Below are the minimum direct gap, electron affinity and ionisation energy of 6 films that contain nitrogen. The values are results of PBE0@PBE calculations carried out with GPAW. The calculations used crystal structures relaxed with PBEsol.

```
crystal              crystal structure                     film  minimum direct gap (eV)  electron affinity (eV)  ionisation energy (eV)
InN(110)                             –  11 Å, In at the surface                     1.45                    4.83                    6.24
Al2GaP2N(100)                     Imm2                    9.0 Å                     2.34                    3.74                    6.09
Ga5In3As2N10(11-20)                  –   8 Å, As at the surface                     2.75                    3.31                    6.06
YAlN2(11-20)                      P3m1                    6.9 Å                     3.58                    1.51                    5.09
Ba3GaN3(0001)                   P6_3/m                    5.7 Å                     2.44                    1.40                    3.75
AlN(001)                     rock salt                    6.1 Å                     5.03                    1.06                    6.08
```

InN(110) has the largest electron affinity (4.83 eV) and AlN(001) the smallest (1.06 eV). Crystals with a larger electron affinity mostly have a smaller minimum direct gap. One exception is Ga5In3As2N10(11-20). Its electron affinity is larger than that of Ba3GaN3(0001) (3.31 eV against 1.40 eV), but its minimum direct gap, 2.75 eV, is larger than that of Ba3GaN3(0001), 2.44 eV.